**Results for films that contain palladium: mean nearest-neighbour distance and surface energy**

For 11 films that contain palladium, we calculated mean nearest-neighbour distance and surface energy with EAM as implemented in LAMMPS 22 Jul 2025, and the results are collected below.

```
crystal         crystal structure    film  mean nearest-neighbour distance (Å)  surface energy (J/m²)
Ta8Pd(100)                 I4/mmm   9.6 Å                                 2.78                    2.5
PdPt4(100)                   C2/m   4.0 Å                                 2.63                    2.4
Co2NiPd(11-20)               R-3m   5.1 Å                                 2.47                    1.9
PdPt(101)                  P4/mmm  11.4 Å                                 2.68                    1.9
FePd(11-20)                  R-3m   9.5 Å                                 2.59                    1.8
Ni2Pd(10-10)            CdI2 type   4.6 Å                                 2.46                    1.7
Fe3CoNiPd(010)               Amm2   3.6 Å                                 2.49                    1.7
Ni5Pd(100)                   C2/m  12.4 Å                                 2.51                    1.7
CoNi3Pd2(010)                Amm2   5.6 Å                                 2.50                    1.7
Au3Pd(100)                 I4/mmm   8.1 Å                                 2.77                    1.2
Ag3Pd(100)                   Pnnm   5.0 Å                                 2.77                    1.0
```

At one end of the surface energy range we find Ta8Pd(100) with 2.5 J/m², and at the other end Ag3Pd(100) with 1.0 J/m². The mean nearest-neighbour distance and the surface energy appear to vary independently across this table. Compare Ta8Pd(100) and Ag3Pd(100): almost equal in mean nearest-neighbour distance (2.78 Å against 2.77 Å), but well apart in surface energy (2.5 J/m² against 1.0 J/m²).